# Results for crystals of space group I-42d: density and lattice parameter a

The table lists density and lattice parameter a for 6 crystals of space group I-42d, calculated with rigid-ion Morse in LAMMPS. Mean atomic masses come from the chemical formulas, not from the calculations.

```
crystal  density (g/cm³)  mean atomic mass (u)  a (Å)
Zn2SiO4              4.7                 31.83   6.89
Mg2SiO4              2.9                 20.10   6.95
Zn2GeO4              5.3                 38.20   6.98
Mg2GeO4              3.6                 26.46   7.03
Mg2TiO4              3.0                 22.92   7.04
TiSi3O8              2.0                 21.68   7.61
```

Sorting by density roughly sorts by mean atomic mass too: the higher the density, the higher the mean atomic mass, on the whole. Compare Mg2SiO4 with TiSi3O8: the density of Mg2SiO4 is higher at 2.9 g/cm³ (against 2.0 g/cm³), but its mean atomic mass of 20.10 u is lower than the 21.68 u of TiSi3O8. A larger volume per atom makes TiSi3O8 the less dense of the two. It amounts to 18.372 Å³, compared with 11.612 Å³ for Mg2SiO4. This more than offsets the heavier atoms, since density is mean atomic mass over volume per atom. The density ranges from 2.0 g/cm³ for TiSi3O8 to 5.3 g/cm³ for Zn2GeO4.